Effective electron mass, effective hole mass and minimum direct gap for crystals of three elements

The table holds calculated effective electron mass, effective hole mass and minimum direct gap. It covers 14 crystals of three elements. The method is PBEsol, and the program is FLEUR MaX-R8.1. The mean atomic mass is not a result of the calculations. It follows from the formula.

```
crystal                electron mass (mₑ)  hole mass (mₑ)  minimum direct gap (eV)  mean atomic mass (u)
Na2Cd3Te4 (P-43m)                    0.10           0.252                    0.908                  99.3
Ag2ICl (P3m1)                        0.20           0.474                    0.811                  94.5
HfNiSi (half-Heusler)                0.61           0.723                    1.104                  88.4
Ca4Te3Se (Pm-3m)                     0.34           0.312                    1.460                  77.8
Ba3GeS4 (Pm-3m)                      0.21           0.579                    1.336                  76.6
MgPbS2 (Pmmn)                        0.27           0.383                    1.436                  73.9
Sr4As2O (I4/mmm)                     0.25           0.347                    1.150                  73.8
ZrHfO4 (R-3m)                        0.83           0.704                    3.607                  55.6
CaMg2As2 (P-3m1)                     0.37           0.231                    1.579                  47.7
SrMg2N2 (P-3m1)                      0.19           0.484                    1.828                  32.8
Be2CdN2 (P-3m1)                      0.23           0.653                    1.601                  31.7
Al2MoO6 (P-31m)                      1.65           0.773                    2.198                  27.3
Ca2SiO4 (I4/mmm)                     0.61           1.120                    5.057                  24.6
B2CS (R3m)                           0.35           0.409                    2.774                  16.4
```

The minimum direct gap ranges from 0.811 eV for Ag2ICl to 5.057 eV for Ca2SiO4. A higher mean atomic mass tends to go with a smaller minimum direct gap. Ca4Te3Se and Sr4As2O are one exception to this. The mean atomic mass of Ca4Te3Se is higher (77.8 u against 73.8 u). Its minimum direct gap is larger (1.460 eV against 1.150 eV). The 4 crystals that contain oxygen have a mean minimum direct gap of 3.003 eV. The others have a mean of 1.484 eV.